Listed below are 7 films with (0001) faces with their surface energy and density of states near the Fermi level, as obtained from PBEsol calculations in CP2K 2026.2.

```
crystal       crystal structure    film  surface energy (J/m²)  DOS within 0.2 eV of the Fermi level (states/eV per atom)
Ni3S2(0001)                 R32  11.7 Å                  1.567                                                       0.76
VSi2(0001)               P6_422  12.6 Å                  2.386                                                       0.60
TaSiGe(0001)             P3_212   8.9 Å                  2.263                                                       0.69
Ru(0001)                    hcp   8.6 Å                  3.080                                                       1.18
In3Ni2(0001)              P-3m1   5.3 Å                  1.148                                                       0.67
Hf(0001)                    hcp   7.5 Å                  2.007                                                       1.75
Ti(0001)                 P6/mmm   9.3 Å                  2.075                                                       1.05
```

Across the table, the surface energy ranges from 1.148 J/m² for In3Ni2(0001) to 3.080 J/m² for Ru(0001). Sorting the entries by surface energy does not bring the density of states near the Fermi level into any clear order.